**Values of ionisation energy and minimum direct gap for films that contain silicon**

Values of ionisation energy and minimum direct gap are given for 7 films that contain silicon. They were obtained from HSE06@PBE calculations run in GPAW. All calculations use structures previously relaxed with PBEsol.

<table>
<tr><th>crystal</th><th>crystal structure</th><th>film</th><th>ionisation energy (eV)</th><th>minimum direct gap (eV)</th></tr>
<tr><td>SiO2(0001)</td><td>P3_121</td><td>7.3 Å</td><td>9.86</td><td>5.557</td></tr>
<tr><td>SnSiO4(100)</td><td>I-4</td><td>5.3 Å</td><td>9.06</td><td>4.403</td></tr>
<tr><td>MgSiO3(001)</td><td>C2/c</td><td>4.9 Å</td><td>7.12</td><td>5.131</td></tr>
<tr><td>ZnSiN2(11-20)</td><td>R3m</td><td>6.1 Å</td><td>6.64</td><td>2.856</td></tr>
<tr><td>NaSi2N3(110)</td><td>Cmc2_1</td><td>14.3 Å</td><td>5.34</td><td>4.500</td></tr>
<tr><td>Si5Ge(100)</td><td>I-4m2</td><td>7.8 Å, H-capped</td><td>5.07</td><td>1.883</td></tr>
<tr><td>SiSn(110)</td><td>zinc blende</td><td>8.5 Å, H-capped</td><td>4.87</td><td>1.762</td></tr>
</table>

The minimum direct gap ranges from 1.762 eV for SiSn(110) to 5.557 eV for SiO2(0001). The table shows a broad positive relation between ionisation energy and minimum direct gap: a higher ionisation energy usually accompanies a larger minimum direct gap. The trend does not hold for SnSiO4(100) relative to MgSiO3(001): ionisation energy 9.06 eV against 7.12 eV, minimum direct gap 4.403 eV against 5.131 eV. The crystal with the higher ionisation energy thus has the smaller minimum direct gap. Crystals that contain oxygen (3 in the table) average 5.030 eV in minimum direct gap, against 2.750 eV for the others.